Crystals that contain antimony and their calculated band gaps

We consider 10 crystals that contain antimony. Their band gaps were calculated at the LDA level with GPAW 26.7.0 and are listed in the table. The calculations start from structures that had been relaxed with rVV10. Unlike the other columns, the mean atomic mass is fixed by the formula and was not calculated.

\begin{tabular}{lrrr}
\hline
crystal & structure & mean atomic mass (u) & band gap (eV) \\
\hline
GaGe2SbTe5 & P3m1 & 108.3 & 0.0 \\
Mn2SbPSe6 & R3 & 73.6 & 0.0 \\
GaAuSb2Te5 & P3m1 & 127.6 & 0.0 \\
GaGe2SbTeSe4 & P3m1 & 86.7 & 0.2 \\
GeBi2Sb2Te7 & P3m1 & 135.6 & 0.2 \\
In3GeSbS7 & P3m1 & 63.6 & 0.5 \\
ScGeSnSbSe5 & P3m1 & 83.7 & 0.5 \\
ScGeSnSbSe2S3 & P3m1 & 68.0 & 0.6 \\
Y3GeSbS7 & P3m1 & 57.1 & 1.0 \\
Sc3GeSbS7 & P3m1 & 46.1 & 1.1 \\
\hline
\end{tabular}

A mean band gap of 0.8 eV is found for the 4 crystals that contain sulfur, compared with 0.1 eV for the rest. The mean atomic mass and the band gap broadly move in opposite directions: a higher mean atomic mass usually goes with a smaller band gap. GeBi2Sb2Te7 runs against this trend. Its mean atomic mass is higher than that of Mn2SbPSe6 (135.6 u against 73.6 u), yet its band gap is larger (0.2 eV against 0.0 eV). Band gaps calculated with LDA are usually smaller than measured ones.